The following table gives 8 crystals with the zinc-blende structure together with their band gaps, as obtained from PBE calculations run in FLEUR MaX-R8.1. The structures themselves come from an earlier relaxation with r2SCAN, not from the method used for the properties. Unlike the other columns, the mean atomic mass needs no calculation of this kind, since it is fixed by the formula.

```
crystal  band gap (eV)  mean atomic mass (u)
ScN               2.43                    29
ZnS               2.18                    49
MgSe              2.66                    52
BeTe              2.02                    68
InP               0.60                    73
AlSb              1.24                    74
CuI               1.18                    95
GaBi              0.00                   139
```

If you sort the table by mean atomic mass, you will find that a higher mean atomic mass generally means a smaller band gap. MgSe and ScN are an example that does not fit. Although the mean atomic mass of MgSe is higher (52 u, versus 29 u for ScN), its band gap is larger (2.66 eV, versus 2.43 eV). MgSe stands out with the largest band gap in the table (2.66 eV), while the smallest band gap belongs to GaBi (0.00 eV).